Below are elastic constant C12 and Fermi velocity of 7 crystals that contain nickel, calculated with PBE using VASP.

```
crystal            C12 (GPa)  mean Fermi velocity (×10⁵ m/s)
Fe2NiRu (P4/mmm)      186.52                             1.8
Ni2CuSn (Heusler)     148.32                             6.1
NiSn (CsCl type)       93.11                             5.9
FeNi2Si (Heusler)     190.12                             3.5
In3Ni (P4/mmm)         49.28                             7.3
Ni2CuSb (Heusler)     146.04                             5.9
AlNi2W (Heusler)      203.59                             3.8
```

The highest Fermi velocity belongs to In3Ni (7.3 ×10⁵ m/s) and the lowest to Fe2NiRu (1.8 ×10⁵ m/s). Where the Fermi velocity is higher, the elastic constant C12 is mostly lower. AlNi2W breaks the pattern relative to Fe2NiRu, with a higher Fermi velocity (3.8 ×10⁵ m/s vs 1.8 ×10⁵ m/s) but a higher elastic constant C12 (203.59 GPa vs 186.52 GPa).